## Product of resistivity and mean free path, c-axis Drude plasma energy and mean nearest-neighbour distance of crystals of space group P6_3/mmc

The product of resistivity and mean free path, c-axis Drude plasma energy and mean nearest-neighbour distance of 12 crystals of space group P6_3/mmc are given in the table. All of them were obtained from calculations with PBEsol in the unnamed plane-wave code.

```
crystal  resistivity × mean free path (×10⁻¹⁶ Ω m²)  c-axis Drude plasma energy (eV)  mean nearest-neighbour distance (Å)
SrIn2                                          69.4                            1.463                               3.0872
LaIn2                                          17.6                            3.806                               3.0545
Ti2In                                          10.4                            4.623                               2.7443
SrPdAs                                         15.1                            1.408                               2.7359
Ti2Al                                          11.9                            3.797                               2.6493
Ti2Ga                                          10.1                            4.857                               2.6202
Hf2S                                           21.6                            3.260                               2.5958
TaGe                                           11.1                            5.593                               2.5287
Cu                                              6.7                            8.717                               2.5178
IrB2                                            8.4                            7.476                               2.0219
OsB2                                           14.8                            4.879                               1.9706
ReB2                                           10.8                            8.439                               1.9524
```

Of the crystals in the table, Cu has the highest c-axis Drude plasma energy (8.717 eV) and SrPdAs the lowest c-axis Drude plasma energy (1.408 eV). There is a tendency for a larger product of resistivity and mean free path to go with a lower c-axis Drude plasma energy. It is a tendency, not a strict rule. The tendency does not hold for Hf2S and SrPdAs. Although Hf2S has a larger product of resistivity and mean free path (21.6 ×10⁻¹⁶ Ω m² against 15.1 ×10⁻¹⁶ Ω m²), its c-axis Drude plasma energy (3.260 eV) is higher than that of SrPdAs (1.408 eV). If you separate out the 3 crystals that contain boron, their mean c-axis Drude plasma energy is 6.931 eV, compared with 4.169 eV for the rest.